**Crystals that contain silicon: band gap and effective electron mass**

For 9 crystals that contain silicon, the table gives band gap and effective electron mass as calculated with PBE in VASP. The column of mean atomic mass follows from the formula alone.

| crystal | band gap (eV) | electron mass (mₑ) | mean atomic mass (u) |
|---|---|---|---|
| SiC2 (Imm2) | 1.1 | 0.3 | 17 |
| SiGeO4 (Pmma) | 3.8 | 0.5 | 27 |
| Zr2TiSi3O12 (P2) | 4.1 | 2.2 | 28 |
| ZrSiGeN4 (Pm) | 1.9 | 0.4 | 35 |
| ZrHfSi2O8 (Cmm2) | 2.9 | 2.0 | 38 |
| MgAg2SiS4 (Pmn2_1) | 1.6 | 0.2 | 50 |
| HfSiN2O (Cc) | 3.8 | 0.8 | 50 |
| Hf2SiPbO8 (P2) | 2.0 | 0.7 | 60 |
| SiGeSnTe6 (Cc) | 0.3 | 0.5 | 109 |

A tendency is clear: where the band gap is larger, the effective electron mass is mostly larger too. MgAg2SiS4 runs against this: its band gap is larger than that of SiGeSnTe6 (1.6 eV against 0.3 eV), yet its effective electron mass, 0.2 mₑ, is smaller than the 0.5 mₑ of SiGeSnTe6.

Looking at the band gap alone, the range runs from 0.3 eV for SiGeSnTe6 to 4.1 eV for Zr2TiSi3O12. The 5 crystals that contain oxygen have a mean band gap of 3.3 eV, the others one of 1.2 eV. Band gaps calculated with PBE are usually smaller than measured ones. Caution: some of these crystals exist only on paper, and calculations like these cannot tell whether all of them can be made.